What you see in the table are the formation energy, lattice parameter a and maximum atomic spin moment of 8 crystals of space group P4bm, calculated with PBE+U using VASP 6.6.1. We didn't compute the mean atomic mass. It is set by the formula of each crystal.

```json
[
  {"crystal": "Sr2VSi2O8", "mean atomic mass (u)": 31.6, "formation energy (eV/atom)": -3.20, "a (Å)": 8.47, "max. spin moment of an atom (μB)": 1.04},
  {"crystal": "Ca2VSi2O8", "mean atomic mass (u)": 24.3, "formation energy (eV/atom)": -3.14, "a (Å)": 8.37, "max. spin moment of an atom (μB)": 1.04},
  {"crystal": "Li2MnN2O8", "mean atomic mass (u)": 17.3, "formation energy (eV/atom)": -1.01, "a (Å)": 7.94, "max. spin moment of an atom (μB)": 2.75},
  {"crystal": "Na2V3O8", "mean atomic mass (u)": 25.1, "formation energy (eV/atom)": -2.36, "a (Å)": 8.97, "max. spin moment of an atom (μB)": 1.02},
  {"crystal": "Sr2CrGe2O8", "mean atomic mass (u)": 38.5, "formation energy (eV/atom)": -2.47, "a (Å)": 8.66, "max. spin moment of an atom (μB)": 2.29},
  {"crystal": "V3Tl2O8", "mean atomic mass (u)": 53.0, "formation energy (eV/atom)": -2.14, "a (Å)": 9.06, "max. spin moment of an atom (μB)": 1.02},
  {"crystal": "Ba2VSi2O8", "mean atomic mass (u)": 39.2, "formation energy (eV/atom)": -3.23, "a (Å)": 8.59, "max. spin moment of an atom (μB)": 1.04},
  {"crystal": "Ba2MnGe2O8", "mean atomic mass (u)": 46.4, "formation energy (eV/atom)": -2.45, "a (Å)": 8.74, "max. spin moment of an atom (μB)": 2.92}
]
```

The lattice parameter a spans from 7.94 Å for Li2MnN2O8 up to 9.06 Å for V3Tl2O8. In general, a larger lattice parameter a comes with a higher mean atomic mass in this table, with some exceptions. Not every pair fits. For Na2V3O8 the lattice parameter a is 8.97 Å and for Ba2VSi2O8 it is 8.59 Å, so Na2V3O8 is ahead there. Its mean atomic mass, however, is lower: 25.1 u for Na2V3O8, 39.2 u for Ba2VSi2O8.